Below you'll find density, formation energy and mean nearest-neighbour distance for 16 crystals that contain phosphorus. These are calculated values. I used VASP with r2SCAN. The mean atomic mass follows from the formula alone. The calculations don't give it.

| crystal | density (g/cm³) | formation energy (eV/atom) | mean nearest-neighbour distance (Å) | mean atomic mass (u) |
|---|---|---|---|---|
| Al3P2N (Imm2) | 2.64 | -0.8787 | 2.065 | 26 |
| MgZn2Si2GeP6 (Cm) | 3.23 | -0.2411 | 2.268 | 39 |
| Al3Ga2P4N (Imm2) | 3.29 | -0.6258 | 2.204 | 36 |
| Al6As5P (Pm) | 3.50 | -0.6478 | 2.428 | 47 |
| AlGaInP3 (Cm) | 3.83 | -0.5346 | 2.390 | 51 |
| CsScPBr (R3m) | 4.01 | -1.4709 | 2.918 | 72 |
| Cs2AuPCl6 (P4/mmm) | 4.25 | -1.1923 | 2.681 | 71 |
| Mg3Pd3P4 (P-43m) | 4.56 | -0.4111 | 2.457 | 52 |
| Cu4SiSn3P8 (C2) | 4.57 | -0.0714 | 2.308 | 55 |
| AlIn5As2P4 (Pmm2) | 4.73 | -0.4232 | 2.505 | 73 |
| Cd2GeSnAsP3 (Pc) | 4.87 | -0.1129 | 2.434 | 73 |
| In4AsP3 (P-43m) | 4.93 | -0.3716 | 2.572 | 78 |
| ZrPbPI (R3m) | 6.35 | -0.6407 | 2.804 | 114 |
| TaNb3P4 (C2) | 7.63 | -1.0829 | 2.535 | 73 |
| WMoSbAsP2 (Cm) | 8.70 | -0.1275 | 2.424 | 90 |
| TaNbP2 (Pmm2) | 8.77 | -1.0516 | 2.535 | 84 |

If you sort by mean nearest-neighbour distance, the mean atomic mass mostly rises along with it. A larger mean nearest-neighbour distance tends to mean a higher mean atomic mass. WMoSbAsP2 and Cs2AuPCl6 are a counterexample. With 2.681 Å against 2.424 Å, Cs2AuPCl6 has the larger mean nearest-neighbour distance. But its mean atomic mass is lower: 71 u, against 90 u for WMoSbAsP2. Al6As5P and WMoSbAsP2 have nearly the same mean nearest-neighbour distance, 2.428 Å and 2.424 Å. Their mean atomic masses differ clearly: 47 u against 90 u.